# Crystals that contain calcium: formation energy, elastic constant C44, Debye temperature and elastic constant C11

We calculated the formation energy, elastic constant C44, Debye temperature and elastic constant C11 of 8 crystals that contain calcium with PET-MAD-S 1.6+D3(BJ), using UPET, and collected the results in the table below. Some of these crystals exist only on paper. Whether the others can all be made is not something these calculations show.

```json
[
  {"crystal": "Ba3CaBr8", "structure": "Pm-3m", "formation energy (eV/atom)": -2.68, "C44 (GPa)": 5, "elastic Debye temperature (K)": 149.8, "C11 (GPa)": 55.0},
  {"crystal": "BaSrCa2N2Cl2", "structure": "R3m", "formation energy (eV/atom)": -1.80, "C44 (GPa)": 37, "elastic Debye temperature (K)": 362.6, "C11 (GPa)": 102.7},
  {"crystal": "Cs5Ca2As3", "structure": "I4/mmm", "formation energy (eV/atom)": -0.74, "C44 (GPa)": 11, "elastic Debye temperature (K)": 174.7, "C11 (GPa)": 40.3},
  {"crystal": "Ca4CI4", "structure": "I4/mmm", "formation energy (eV/atom)": -1.30, "C44 (GPa)": 30, "elastic Debye temperature (K)": 247.2, "C11 (GPa)": 60.5},
  {"crystal": "Ca2AgSb", "structure": "Heusler", "formation energy (eV/atom)": -0.76, "C44 (GPa)": 24, "elastic Debye temperature (K)": 246.8, "C11 (GPa)": 75.4},
  {"crystal": "Ba3CaH8", "structure": "Pm-3m", "formation energy (eV/atom)": -0.62, "C44 (GPa)": 31, "elastic Debye temperature (K)": 345.9, "C11 (GPa)": 59.9},
  {"crystal": "Cs4RbCa2As3", "structure": "I4/mmm", "formation energy (eV/atom)": -0.73, "C44 (GPa)": 10, "elastic Debye temperature (K)": 176.5, "C11 (GPa)": 40.2},
  {"crystal": "SrCa2AsN", "structure": "P4/mmm", "formation energy (eV/atom)": -1.27, "C44 (GPa)": 38, "elastic Debye temperature (K)": 419.6, "C11 (GPa)": 147.1}
]
```

The range of elastic constant C44 runs from 5 GPa for Ba3CaBr8 up to 38 GPa for SrCa2AsN. The elastic constant C44 mostly goes up with the Debye temperature. Cs4RbCa2As3 and Cs5Ca2As3 are an exception. Cs4RbCa2As3 has a higher Debye temperature than Cs5Ca2As3 (176.5 K and 174.7 K), but a lower elastic constant C44 (10 GPa and 11 GPa).